## Calculated work function and net spin moment per atom of films with (001) faces that contain rhodium

Calculated work function and net spin moment per atom are tabulated for 9 films with (001) faces that contain rhodium. Calculations were done with PBEsol in VASP.

```
crystal         crystal structure                     film  work function (eV)  net moment per atom (μB)
CoPtRh2(001)                    –   8 Å, Pt at the surface                5.34                      0.70
CoRh2Ru(001)                    –   8 Å, Ru at the surface                5.21                      0.40
CoRh(001)                    P2/m                   12.6 Å                5.11                      1.07
Ni2Cu2Rh(001)                   –  12 Å, Rh at the surface                5.10                      0.21
CoNiRh2(001)                    –   8 Å, Ni at the surface                4.95                      0.93
Co2PdRh(001)                    –   9 Å, Rh at the surface                4.87                      1.29
Co4Rh3Ru2(001)                  –  12 Å, Ru at the surface                4.73                      0.83
Co2Rh(001)                   Immm                    3.8 Å                4.42                      1.45
Fe2Co4Rh3(001)                  –  12 Å, Fe at the surface                4.05                      1.58
```

Where the net spin moment per atom is larger, the work function is usually smaller. The trend is not followed by CoPtRh2(001) and Ni2Cu2Rh(001). The net spin moment per atom of CoPtRh2(001) is larger (0.70 μB, against 0.21 μB for Ni2Cu2Rh(001)), while the work function of CoPtRh2(001), at 5.34 eV, is larger than the 5.10 eV of Ni2Cu2Rh(001). The tendency is also broken by CoRh(001) and Co4Rh3Ru2(001). The net spin moment per atom of CoRh(001) is larger than that of Co4Rh3Ru2(001) (1.07 μB compared with 0.83 μB), yet CoRh(001) shows a larger work function (5.11 eV compared with 4.73 eV). The net spin moment per atom ranges from 0.21 μB for Ni2Cu2Rh(001) to 1.58 μB for Fe2Co4Rh3(001).